Shear modulus, elastic constant C44 and elastic constant C33 across a set of crystals that contain aluminium

This update covers 13 crystals that contain aluminium, with the shear modulus, elastic constant C44 and elastic constant C33 of each calculated with SevenNet-l3i5 in SevenNet.

| crystal | shear modulus (GPa) | C44 (GPa) | C33 (GPa) |
|---|---|---|---|
| Al6CuW (P4/mmm) | 26.9 | 22.2 | 137.9 |
| AlBBiAs (P3m1) | 26.9 | 21.0 | 140.6 |
| Al3SbAsP (P3m1) | 28.3 | 25.8 | 104.6 |
| AlNO4 (P3_221) | 37.0 | 46.5 | 161.4 |
| Al3CuRh (P-3m1) | 39.9 | 32.5 | 252.1 |
| ZrAl2PbO6 (P-3m1) | 49.1 | 78.1 | 284.5 |
| AlGaFePd (P4mm) | 56.3 | 73.9 | 244.1 |
| Sc4AlGeC2 (P-6m2) | 57.4 | 63.6 | 156.3 |
| AlGaAu2O4 (P-3m1) | 57.6 | 35.5 | 384.5 |
| La2LuAlO6 (R-3) | 61.2 | 51.8 | 250.8 |
| YAlGa2O6 (R3) | 66.8 | 63.6 | 236.6 |
| NbAlPb2O6 (P4/mmm) | 90.7 | 91.4 | 256.7 |
| La2YAl3O9 (P-3m1) | 96.9 | 66.5 | 382.9 |

Averaged over the 7 crystals that contain oxygen, the shear modulus is 65.6 GPa. The other crystals average 39.3 GPa. As a rough rule here, the higher the shear modulus, the higher the elastic constant C44. The trend does not hold for La2LuAlO6 compared with ZrAl2PbO6. With 61.2 GPa against 49.1 GPa, La2LuAlO6 has the higher shear modulus, but its elastic constant C44 of 51.8 GPa is lower than that of ZrAl2PbO6, which is 78.1 GPa.